The table lists formation energy and elastic constant C13 for 6 crystals of space group I4/mmm, calculated with HSE06 in the unnamed code.

```
crystal,formation energy (eV/atom),C13 (GPa)
NbAl5Pt2,-0.750,111.0
V2Al,-0.277,102.6
V2Ga,-0.290,109.7
AlHg2,0.142,40.0
V2In,-0.045,91.8
ZrCo2Si2,-0.678,123.5
```

The formation energy is highest for AlHg2 at 0.142 eV/atom and lowest for NbAl5Pt2 at -0.750 eV/atom. As a rule, the entries with higher formation energies show lower elastic constants C13. Counterexample: ZrCo2Si2, formation energy -0.678 eV/atom, elastic constant C13 123.5 GPa, against NbAl5Pt2, formation energy -0.750 eV/atom, elastic constant C13 111.0 GPa. The formation energy is higher for ZrCo2Si2, the elastic constant C13 higher.